Table of reflectance at 589 nm and exciton binding energy for crystals that contain oxygen

For 6 crystals that contain oxygen, the reflectance at 589 nm and exciton binding energy were calculated with HSE06+BSE using VASP. The values are given below. Prior to these calculations, the geometries were relaxed using another method, r2SCAN. The column with the mean atomic mass is derived from the formula, not from the calculated results.

| crystal | structure | reflectance at 589 nm (%) | mean atomic mass (u) | binding energy of the lowest direct exciton (eV) |
|---|---|---|---|---|
| BaHfSb2O8 | P-3m1 | 10 | 57.3 | 1.28 |
| Li2TaBiO6 | R3 | 19 | 50.0 | 0.45 |
| Y2TaNbO8 | P2 | 14 | 48.3 | 1.13 |
| BaHfP2O8 | P-3m1 | 7 | 42.1 | 1.22 |
| TaNbAl2O8 | P2 | 15 | 38.0 | 0.87 |
| CuCNO | P6_3mc | 12 | 26.4 | 0.63 |

The smallest exciton binding energy is obtained for Li2TaBiO6 (0.45 eV) and the largest exciton binding energy for BaHfSb2O8 (1.28 eV). Reflectance at 589 nm and exciton binding energy run roughly against each other: the crystals with a higher reflectance at 589 nm mostly have a smaller exciton binding energy. Exceptions exist, such as BaHfSb2O8 compared with BaHfP2O8. The reflectance at 589 nm of BaHfSb2O8 (10 %) is higher than that of BaHfP2O8 (7 %), but its exciton binding energy (1.28 eV) is larger than 1.22 eV.